## Volume per atom and density of crystals of space group Pmmn

For this table we took 16 crystals of space group Pmmn and ran SevenNet-0 calculations in SevenNet to get their volume per atom and density. Mean atomic mass was taken straight from the formula rather than from the calculations.

```
crystal,mean atomic mass (u),volume per atom (Å³),density (g/cm³)
InAu3,176,19.0,15.404
PtRu5,117,14.3,13.544
TaNi3,89,12.3,12.013
ZrHfN2,74,12.0,10.305
NiAg2Sn,98,17.2,9.511
NiCu2Sn,76,13.7,9.223
Cu3Sn,77,14.5,8.877
ScTaC2,62,12.0,8.652
ZrHfO4,56,11.5,8.027
Hf2GeSnO8,56,12.0,7.815
HfTiO4,48,10.7,7.507
AlSb,74,23.8,5.194
TiSi2SnO8,29,9.8,4.945
CaMnO2,32,12.7,4.143
LiMnO2,23,9.7,4.009
Ca2Mg2OF6,24,13.0,3.014
```

Of all the crystals, AlSb had the largest volume per atom, 23.8 Å³, and LiMnO2 had the smallest volume per atom, 9.7 Å³. There was a rough trend: a higher mean atomic mass tended to come with a larger volume per atom. An exception we marked was ZrHfO4. Its mean atomic mass of 56 u was higher than the 24 u of Ca2Mg2OF6, but its volume per atom of 11.5 Å³ came out smaller than the 13.0 Å³ of Ca2Mg2OF6. Likewise, when we put PtRu5 next to AlSb, PtRu5 had the higher mean atomic mass at 117 u compared with 74 u, but for volume per atom it was the other way round from what the trend suggested, with 14.3 Å³ for PtRu5 being smaller than 23.8 Å³ for AlSb. When we split the table, the 7 crystals that contain oxygen averaged a volume per atom of 11.3 Å³ and the rest one of 15.4 Å³.